### Crystals of space group R-3 and their density, mean nearest-neighbour distance and lattice parameter c

The density, mean nearest-neighbour distance and lattice parameter c given below for 9 crystals of space group R-3 were obtained from PW91 calculations performed with GPAW 26.7.0. The mean atomic mass requires no calculation, being determined by the composition of each crystal.

```
crystal   density (g/cm³)  mean nearest-neighbour distance (Å)   c (Å)  mean atomic mass (u)
Y2AlGaO6              5.6                                 1.98  12.919                    37
CaPdCl6               3.0                                 2.41  17.442                    45
NaTaO3                6.3                                 2.02  15.935                    50
GaInO3                6.7                                 2.02  14.293                    47
InTlF6                5.5                                 2.11  14.965                    54
KTaO3                 5.7                                 2.09  18.052                    54
CaPdF6                3.5                                 1.98  14.651                    33
LiNbO3                4.3                                 1.94  14.436                    30
CaPdBr6               4.4                                 2.58  18.540                    78
```

The lattice parameter c ranges from 12.919 Å for Y2AlGaO6 to 18.540 Å for CaPdBr6. On the whole, the lattice parameter c tends to be larger where the mean nearest-neighbour distance is larger. GaInO3 and CaPdF6 provide a counterexample. The mean nearest-neighbour distance of GaInO3 is larger (2.02 Å against 1.98 Å), but the lattice parameter c of GaInO3 is smaller (14.293 Å against 14.651 Å). The values CaPdF6 14.651 Å, CaPdCl6 17.442 Å, CaPdBr6 18.540 Å show a monotonic increase in the lattice parameter c as the varying element descends its group.